Bulk modulus and elastic constant C44 of crystals that contain indium

The table lists bulk modulus and elastic constant C44 for 15 crystals that contain indium, calculated with PET-OMAD-S in UPET 0.3.1.

| crystal | bulk modulus (GPa) | C44 (GPa) |
|---|---|---|
| GaIn4As4N (I-4m2) | 66.0 | 35.6 |
| Rb2NaInF6 (Fm-3m) | 39.2 | 19.0 |
| InBP2 (R3m) | 88.0 | 44.4 |
| Ga5In2As7 (R3m) | 59.6 | 27.5 |
| In2HgSe4 (I-4) | 28.4 | 23.6 |
| Li2InPt (F-43m) | 78.0 | 42.5 |
| Al3InP4 (R3m) | 77.7 | 32.6 |
| GaIn3N4 (Pm-3m) | 178.5 | 132.3 |
| In2AuSn2 (I4/mmm) | 54.4 | 15.7 |
| VInCd2As4 (I-4) | 59.7 | 15.0 |
| GaIn3Bi2As2 (R3m) | 43.3 | 16.5 |
| In3SbAs2 (I-4m2) | 48.0 | 29.4 |
| InAs (rock salt) | 68.7 | 13.5 |
| In3Os (P4_2/mnm) | 106.3 | 70.9 |
| Ga3InN4 (P-43m) | 165.4 | 114.0 |

The highest bulk modulus belongs to GaIn3N4 (178.5 GPa), the lowest to In2HgSe4 (28.4 GPa). A higher elastic constant C44 is mostly found in crystals whose bulk modulus is higher. An exception: InAs has a higher bulk modulus than In2HgSe4 (68.7 GPa against 28.4 GPa), while its elastic constant C44 is lower (13.5 GPa against 23.6 GPa). VInCd2As4 is also an exception. Its bulk modulus is higher than that of Rb2NaInF6 (59.7 GPa against 39.2 GPa), yet its elastic constant C44 is lower (15.0 GPa against 19.0 GPa). Split by whether they contain nitrogen, the crystals give mean bulk modulus values of 136.6 GPa (3 crystals) and 62.6 GPa (the rest).